## Table of elastic constant C11, elastic constant C12 and Young's modulus for crystals that contain aluminium

The table lists the elastic constant C11, elastic constant C12 and Young's modulus of 10 crystals that contain aluminium, calculated with PET-MAD-S 1.6 in UPET. The column for mean atomic mass comes from the formula, not from the calculations.

| crystal | structure | C11 (GPa) | C12 (GPa) | mean atomic mass (u) | Young's modulus (GPa) |
|---|---|---|---|---|---|
| YAl3In2N6 | P3m1 | 397 | 152.4 | 40.3 | 312.96 |
| Al3GaInN5 | R3m | 343 | 106.8 | 33.6 | 256.80 |
| Al2GaAsN2 | I-4m2 | 196 | 105.8 | 37.8 | 169.32 |
| TiAl3 | I4/mmm | 179 | 77.7 | 32.2 | 201.85 |
| Ti3AlB2 | P6_3/mmc | 197 | 77.1 | 32.0 | 173.94 |
| Al3B2AsP4 | R3m | 169 | 43.2 | 30.1 | 154.60 |
| AlGa2In3As6 | P3m1 | 104 | 42.9 | 80.0 | 80.80 |
| LiAlF4 | P-43m | 63 | 40.2 | 18.3 | 60.52 |
| ZrAl2 | cubic Laves | 257 | 37.9 | 48.4 | 229.19 |
| ScAlP2 | P-4m2 | 121 | 36.6 | 33.5 | 47.62 |

Of all entries, YAl3In2N6 has the highest elastic constant C11 (397 GPa) and LiAlF4 the lowest elastic constant C11 (63 GPa). There is a tendency for the elastic constant C11 to be higher when the Young's modulus is higher. The tendency does not hold for TiAl3 and Al2GaAsN2. Although TiAl3 has a higher Young's modulus (201.85 GPa against 169.32 GPa), its elastic constant C11 of 179 GPa is lower than the 196 GPa of Al2GaAsN2.

Keep in mind that such calculations do not show whether a crystal can be made. Some of the crystals listed exist only on paper.